For 12 crystals that contain copper, the densities of states near the Fermi level given in the table were obtained from TASK calculations performed with VASP. The geometries were taken from earlier relaxations performed with r2SCAN. The mean atomic mass requires no calculation, as it is fixed by the chemical formula.

| crystal | DOS within 0.2 eV of the Fermi level (states/eV per atom) | mean atomic mass (u) |
|---|---|---|
| Nb4Cu3 (P6/mmm) | 0.808 | 80.32 |
| Cu3W4 (P6/mmm) | 0.750 | 132.29 |
| Ta4Cu3 (P6/mmm) | 0.664 | 130.63 |
| CuSiP2 (I-42d) | 0.535 | 38.39 |
| NiCu2SnS4 (I-4) | 0.454 | 54.09 |
| Cu2C (antifluorite) | 0.453 | 46.37 |
| NiCu5 (C2/m) | 0.407 | 62.74 |
| Cu7Ag (P-6m2) | 0.306 | 69.09 |
| ZnCu2PbS4 (I-42m) | 0.266 | 65.99 |
| TiGa5Cu2 (I4/mmm) | 0.239 | 65.45 |
| ScCuGe (P-62m) | 0.128 | 60.38 |
| Cu2SnTe3 (Imm2) | 0.064 | 104.77 |

Of all entries, Nb4Cu3 shows the highest density of states near the Fermi level, 0.808 states/eV per atom, and Cu2SnTe3 the lowest, 0.064 states/eV per atom. In this set of crystals, knowing the density of states near the Fermi level gives little indication of the mean atomic mass.